## The mean nearest-neighbour distance and effective hole mass of crystals that contain vanadium as calculated

The table below lists the mean nearest-neighbour distance and effective hole mass of 8 crystals that contain vanadium, as I calculated them with AM05 in VASP.

```
crystal,mean nearest-neighbour distance (Å),hole mass (mₑ)
VCu3SeS3 (R3m),2.240,0.7
LuScV2O8 (I-4m2),1.793,5.2
YV2GaO8 (I-4),1.807,1.8
YV2AlO8 (I-4),1.803,1.7
K2VAgTe4 (Fddd),2.807,0.8
LuYV2O8 (I-4),1.830,2.1
VCu3Se3S (R3m),2.274,0.6
YV2InO8 (I-4),1.827,2.3
```

The mean nearest-neighbour distance and the effective hole mass tend to move in opposite directions, with some exceptions. One deviation concerns LuYV2O8 and YV2AlO8: with 1.830 Å against 1.803 Å, LuYV2O8 has the larger mean nearest-neighbour distance, yet its effective hole mass, 2.1 mₑ, is larger than the 1.7 mₑ of YV2AlO8.